# Minimum direct gap, ionisation energy and electron affinity of films that contain tungsten

None of the values below were measured. The minimum direct gap, ionisation energy and electron affinity of these 9 films that contain tungsten were calculated with PBE in SIESTA. Structural relaxation was done beforehand, with PBEsol.

| crystal | crystal structure | film | minimum direct gap (eV) | ionisation energy (eV) | electron affinity (eV) |
|---|---|---|---|---|---|
| ZnWO4(001) | – | 7 Å, O at the surface | 2.2 | 7.5 | 5.3 |
| WSiO4(110) | I4_1md | 6.5 Å | 0.4 | 4.7 | 4.4 |
| TiWO5(100) | Pmn2_1 | 7.6 Å | 2.3 | 6.7 | 4.6 |
| WO3(100) | P4/ncc | 13.2 Å | 1.0 | 8.4 | 7.4 |
| WPbO4(001) | I4_1/a | 8.9 Å | 3.1 | 6.8 | 3.8 |
| AlWN2(11-20) | P3m1 | 5.9 Å | 0.4 | 3.7 | 3.4 |
| RuWO4(001) | P-42_1m | 5.7 Å | 0.5 | 5.1 | 4.7 |
| Zn3W3Se4O8(001) | – | 7 Å, Se at the surface | 0.7 | 4.8 | 4.5 |
| Zn3W3S4O8(001) | – | 7 Å, S at the surface | 1.9 | 6.8 | 4.9 |

As a rule, ionisation energy and electron affinity rise together in this table. Not every pair fits. With an ionisation energy of 6.8 eV, WPbO4(001) is ahead of RuWO4(001) at 5.1 eV, but its electron affinity of 3.8 eV is smaller than the 4.7 eV of RuWO4(001). Looking at electron affinity alone, WO3(100) leads with 7.4 eV, and AlWN2(11-20) trails with 3.4 eV.